The table below lists the mean nearest-neighbour distance and density of states near the Fermi level of 13 crystals that contain platinum, as calculated with PBE in VASP.

```
crystal,structure,mean nearest-neighbour distance (Å),DOS within 0.2 eV of the Fermi level (states/eV per atom)
La2AlPtGe2,Imm2,2.752,0.64
Pt3IrSi4,I4mm,2.432,0.16
AuPtSi2,P2_1/m,2.405,0.31
PtGe,NiAs type,2.617,0.46
PtRuSiGe,P4mm,2.572,0.40
Ga3Pt3BC,Amm2,2.198,0.44
PtIr,R-3m,2.759,1.39
Pt4SiGe,P-6m2,2.549,0.45
PtTeS,P3m1,2.559,0.26
PtGe,zinc blende,2.437,0.44
Hf2PtWSi4,Pm,2.518,0.37
Ni4Pt2Si3,Amm2,2.340,0.24
CaPt2,cubic Laves,2.883,0.70
```

The largest mean nearest-neighbour distance in this set belongs to CaPt2 (2.883 Å), and the smallest mean nearest-neighbour distance belongs to Ga3Pt3BC (2.198 Å). In general, a higher density of states near the Fermi level goes along with a larger mean nearest-neighbour distance in these crystals, with some exceptions. Not every pair fits the tendency. The density of states near the Fermi level of Ga3Pt3BC (0.44 states/eV per atom) is higher than that of PtTeS (0.26 states/eV per atom), but the mean nearest-neighbour distance of Ga3Pt3BC, 2.198 Å, is smaller than the 2.559 Å found for PtTeS. Some of these crystals exist only on paper, and calculations like these cannot show whether all of them can be made.